### Density of states near the Fermi level, change in volume per atom and distance to the site's neighbours of point defects in crystals that contain carbon

For 8 point defects in crystals that contain carbon, we calculated the density of states near the Fermi level, change in volume per atom and distance to the site's neighbours with rSCAN in VASP, and the results are collected in the table below.

| crystal | crystal structure | defect | DOS within 0.4 eV of the Fermi level (states/eV per atom) | change in volume (%) | mean distance to neighbours (Å) |
|---|---|---|---|---|---|
| Ti6C5N | P-3m1 | 16.7% Hf | 0.19 | 3.9 | 2.255 |
| ZrHf2C3 | P2/m | 16.7% B | 0.21 | 1.8 | 2.380 |
| Hf4CN3 | R-3m | 16.7% B | 0.26 | 2.6 | 2.324 |
| Ti3GeC2 | P6_3/mmc | In-doped, cell of 48 atoms | 0.29 | 1.1 | 2.963 |
| Hf3TiCN3 | P4mm | 8.33% Nb | 0.30 | -0.5 | 2.251 |
| LuNi2B2C | I4/mmm | 25% Al | 0.32 | 4.0 | 2.213 |
| TaNbC2 | R-3m | W-doped, cell of 28 atoms | 0.33 | -0.6 | 2.227 |
| Ta2W3CN4 | P-6m2 | O-doped, cell of 40 atoms | 0.36 | -0.4 | 2.240 |

Among the crystals listed, the highest density of states near the Fermi level is found for O-doped Ta2W3CN4, at 0.36 states/eV per atom, while Ti6C5N with 16.7% Hf has the lowest, at 0.19 states/eV per atom. Crystals with a higher density of states near the Fermi level tend to have a smaller distance to the site's neighbours. One departure from this trend involves In-doped Ti3GeC2 and Ti6C5N with 16.7% Hf: although the density of states near the Fermi level of In-doped Ti3GeC2 is higher (0.29 states/eV per atom versus 0.19 states/eV per atom), its distance to the site's neighbours, 2.963 Å, is larger than that of Ti6C5N with 16.7% Hf, 2.255 Å.